The following table gives band gaps for 11 crystals of three elements. The values were obtained with B3LYP, as implemented in PySCF 2.15.1. Before these calculations, all structures had been relaxed with rev-vdW-DF2. The mean atomic mass is not a calculated result but follows directly from the formula.

| crystal | structure | mean atomic mass (u) | band gap (eV) |
|---|---|---|---|
| MoTeSe | P-6m2 | 100.8 | 1.3 |
| Pb4Se3S | Pmm2 | 137.2 | 1.4 |
| Pb2SeS | R-3m | 131.4 | 1.5 |
| GePb3Se4 | I4/mmm | 126.3 | 1.3 |
| PdBrCl | Cc | 73.9 | 2.2 |
| Ge4Se3S | Pm | 69.9 | 1.9 |
| HfSeS | P3m1 | 96.5 | 1.9 |
| MoSeS | P3m1 | 69.0 | 0.0 |
| Pb2SeS | Amm2 | 131.4 | 1.8 |
| PtSnS4 | P3m1 | 73.7 | 1.8 |
| Sn4Se3S | Pm | 93.0 | 1.7 |

The largest band gap belongs to PdBrCl (2.2 eV). The smallest belongs to MoSeS (0.0 eV). Within this set, knowing the mean atomic mass of a crystal says little about its band gap. For Ge4Se3S and MoSeS, the mean atomic mass is 69.9 u and 69.0 u, nearly the same, whereas the band gap is 1.9 eV and 0.0 eV.